Calculated bulk modulus, density and shear modulus of crystals of space group P3m1 that contain carbon

This table holds 9 crystals of space group P3m1 that contain carbon. For each one it gives the bulk modulus, density and shear modulus, as calculated with GFN1-xTB in tblite.

| crystal | bulk modulus (GPa) | density (g/cm³) | shear modulus (GPa) |
|---|---|---|---|
| GeSiC2 | 184.80 | 4.39 | 120 |
| Si4GeSnC2 | 97.70 | 3.93 | 39 |
| Ge4PbC3 | 101.63 | 6.57 | 42 |
| Si4SnC3 | 136.71 | 4.00 | 64 |
| Si3GeC4 | 194.36 | 3.63 | 128 |
| Si9Ge2PbC12 | 190.83 | 4.39 | 124 |
| Si3PbC4 | 174.72 | 5.59 | 108 |
| Si3SnC4 | 198.43 | 4.43 | 119 |
| GeC | 160.06 | 5.66 | 109 |

As a rule, the shear modulus is higher where the bulk modulus is higher. The rule does not always hold. Si9Ge2PbC12 and Si3SnC4 are a counterexample. With 198.43 GPa against 190.83 GPa, Si3SnC4 has the higher bulk modulus. But its shear modulus is lower: 119 GPa, against 124 GPa for Si9Ge2PbC12. The shear modulus decreases steadily along Si3GeC4 128 GPa, Si3SnC4 119 GPa, Si3PbC4 108 GPa. Here one element goes down a group of the periodic table.